# Results for oxygen vacancies: defect formation energy, outward shift of the neighbours and gap between filled and empty levels

I ran PBEsol calculations in the unnamed code for 11 oxygen vacancies, and the table gives the resulting defect formation energy, outward shift of the neighbours and gap between filled and empty levels.

| crystal | crystal structure | defect | defect formation energy (eV) | mean outward shift of neighbours (Å) | gap between filled and empty levels (eV) |
|---|---|---|---|---|---|
| SiO2 | Ima2 | O vacancy (site 3 of 3), cell of 47 atoms | 5.3 | -0.4 | 5.253 |
| LuScSi2O7 | C2 | O vacancy (site 2 of 4), cell of 32 atoms | 6.1 | -0.2 | 2.922 |
| Mg2HfSiO6 | R3 | O vacancy (1-fold site), cell of 39 atoms | 6.4 | 0.0 | 2.514 |
| MgZnO2 | R-3m | O vacancy, cell of 51 atoms | 5.1 | -0.1 | 1.843 |
| Sc3AlO6 | R3 | O vacancy (site 2 of 2), cell of 39 atoms | 6.7 | 0.0 | 1.425 |
| GeSn3O8 | Cmmm | O vacancy (site 1 of 3), cell of 47 atoms | 4.0 | -0.1 | 1.365 |
| CaHf2PbO6 | Imm2 | O vacancy (site 1 of 3), cell of 39 atoms | 6.0 | 0.1 | 1.151 |
| CaFeP2O7 | P-1 | O vacancy (site 7 of 7), cell of 43 atoms | 4.5 | -0.1 | 0.232 |
| TaNbO5 | Pm | O vacancy (next to 2 Ta), cell of 27 atoms | 5.2 | 0.1 | 0.000 |
| SrTiO3 | P6_3/mmc | O vacancy (6-fold site), cell of 29 atoms | 4.9 | 0.1 | 0.000 |
| PbTiO3 | P4mm | O vacancy (next to 2 Ti), +2% biaxial strain in the (001) plane, cell of 39 atoms | 4.8 | 0.2 | 0.000 |

Of the crystals listed, 3 contain silicon. Their mean gap between filled and empty levels is 3.563 eV, while the others have a mean of 0.752 eV. The outward shift of the neighbours and the gap between filled and empty levels broadly move in opposite directions. Crystals with a larger outward shift of the neighbours mostly have a smaller gap between filled and empty levels. One departure from the trend: the O vacancy in Mg2HfSiO6 has a larger outward shift of the neighbours than the O vacancy in GeSn3O8 (0.0 Å versus -0.1 Å), while its gap between filled and empty levels is larger (2.514 eV versus 1.365 eV).

All defects considered are neutral. Their energies are given for atoms exchanged with the pure elements.